Here are 7 crystals of space group Pm-3m that contain carbon with their volume per atom, elastic constant C12 and elastic constant C11, calculated with LDA using VASP.

```json
[
  {"crystal": "HfAg3C", "volume per atom (Å³)": 15.4, "C12 (GPa)": 145, "C11 (GPa)": 191.7},
  {"crystal": "Ti4C3N", "volume per atom (Å³)": 9.6, "C12 (GPa)": 131, "C11 (GPa)": 624.8},
  {"crystal": "Hf3TaC4", "volume per atom (Å³)": 11.6, "C12 (GPa)": 125, "C11 (GPa)": 624.6},
  {"crystal": "YAg3C", "volume per atom (Å³)": 16.4, "C12 (GPa)": 110, "C11 (GPa)": 171.4},
  {"crystal": "ScAg3C", "volume per atom (Å³)": 15.4, "C12 (GPa)": 99, "C11 (GPa)": 226.4},
  {"crystal": "ScHg3C", "volume per atom (Å³)": 19.3, "C12 (GPa)": 74, "C11 (GPa)": 111.8},
  {"crystal": "Sc3AlC", "volume per atom (Å³)": 17.4, "C12 (GPa)": 45, "C11 (GPa)": 247.8}
]
```

In terms of volume per atom, the range runs from 9.6 Å³ for Ti4C3N up to 19.3 Å³ for ScHg3C. There is a tendency for a larger volume per atom to come with a lower elastic constant C11. Sc3AlC and HfAg3C go the other way. The volume per atom is 17.4 Å³ for Sc3AlC and 15.4 Å³ for HfAg3C, so larger for Sc3AlC, but the elastic constant C11 of Sc3AlC is higher, 247.8 GPa against 191.7 GPa. On average, the volume per atom is 17.4 Å³ for the 3 crystals that contain scandium and 13.2 Å³ for the others.